This table holds calculated minimum direct gap and mean nearest-neighbour distance for 10 single layers that contain oxygen. The method is LDA, and the program is GPAW.

| crystal | minimum direct gap (eV) | mean nearest-neighbour distance (Å) |
|---|---|---|
| ScBCO | 0.33 | 1.8000 |
| InBCO | 0.72 | 1.8610 |
| GaBCO | 1.40 | 1.7584 |
| PtO2 | 2.27 | 1.9994 |
| TiO2 | 2.95 | 1.9469 |
| ZnO | 3.20 | 1.9600 |
| MgO | 3.65 | 1.9653 |
| MgSi2GeO6 | 3.88 | 1.8065 |
| ZrO2 | 4.87 | 2.0819 |
| HfO2 | 5.13 | 2.0769 |

Of all entries, HfO2 has the largest minimum direct gap (5.13 eV) and ScBCO the smallest (0.33 eV). The minimum direct gap is mostly larger where the mean nearest-neighbour distance is larger. PtO2 and MgSi2GeO6 break the pattern. The mean nearest-neighbour distance of PtO2 is larger (1.9994 Å against 1.8065 Å), but its minimum direct gap is smaller (2.27 eV against 3.88 eV). The 3 entries that contain boron average 0.82 eV in minimum direct gap, against 3.71 eV for all other entries. The mean nearest-neighbour distance of ScBCO (1.8000 Å) is close to that of MgSi2GeO6 (1.8065 Å). Their minimum direct gaps, 0.33 eV and 3.88 eV, are not.